For 10 bromine-doped crystals I calculated the distance to the site's neighbours and maximum gap near the Fermi level with PBEsol, using the unnamed plane-wave code, and collected the results in the table below.

| crystal | crystal structure | defect | mean distance to neighbours (Å) | max. gap near the Fermi level (eV) |
|---|---|---|---|---|
| MgBe4Se4S | Imm2 | Br-doped, cell of 50 atoms | 2.570 | 2.3 |
| GeO2 | P4_12_12 | Br-doped, cell of 24 atoms | 2.597 | 2.0 |
| Al2SeS | – | Br-doped, sheet, cell of 32 atoms | 2.621 | 1.8 |
| ZnI2 | – | Br-doped, sheet, cell of 36 atoms | 2.433 | 2.8 |
| AlGaCu2S4 | I-42m | Br-doped, cell of 32 atoms | 2.653 | 0.6 |
| In2SeS | – | Br-doped, sheet, cell of 36 atoms | 2.807 | 1.6 |
| Al2CuAsSe2 | I-4m2 | Br-doped, cell of 30 atoms | 2.664 | 0.7 |
| GaP | zinc blende | Br-doped, cell of 32 atoms | 2.736 | 1.0 |
| CdCuAgSiS4 | I-4 | Br-doped, cell of 32 atoms | 2.795 | 0.8 |
| ZnTe | P6_422 | Br-doped, cell of 24 atoms | 2.809 | 0.6 |

On the whole, maximum gap near the Fermi level and distance to the site's neighbours move in opposite directions here. Where the maximum gap near the Fermi level is larger, the distance to the site's neighbours is usually smaller. For Br-doped In2SeS and Br-doped AlGaCu2S4, the maximum gap near the Fermi level is 1.6 eV and 0.6 eV, and the distance to the site's neighbours is 2.807 Å and 2.653 Å. Here the crystal with the larger maximum gap near the Fermi level has the larger distance to the site's neighbours, against the tendency. The 3 crystals that contain copper have a mean maximum gap near the Fermi level of 0.7 eV, and the rest have a mean of 1.7 eV.